## How single layers that contain sulfur compare: effective hole mass and mean nearest-neighbour distance

Below are calculated effective hole mass and mean nearest-neighbour distance for 9 single layers that contain sulfur. The calculations used PBEsol and ran in VASP.

| crystal | hole mass (mₑ) | mean nearest-neighbour distance (Å) |
|---|---|---|
| ZrSeS | 0.19 | 2.5804 |
| Sn3TeSe3S2 | 0.31 | 2.6600 |
| Ge2Sn2Se3S5 | 0.35 | 2.4826 |
| PtSnS4 | 0.46 | 2.4111 |
| WMoS4 | 0.48 | 2.3938 |
| ScTa2BiS4O4 | 0.49 | 2.1770 |
| WMoSeS3 | 0.51 | 2.4118 |
| Al2SeS | 2.46 | 2.3803 |
| Ga2In2SeS3 | 3.48 | 2.3867 |

Ga2In2SeS3 has the largest effective hole mass in the table, at 3.48 mₑ. ZrSeS has the smallest, at 0.19 mₑ. Crystals with a larger effective hole mass mostly have a smaller mean nearest-neighbour distance. The rule is not strict, though. The tendency does not hold for WMoSeS3 and WMoS4. With 0.51 mₑ against 0.48 mₑ, WMoSeS3 has the larger effective hole mass, but with 2.4118 Å against 2.3938 Å, its mean nearest-neighbour distance is larger.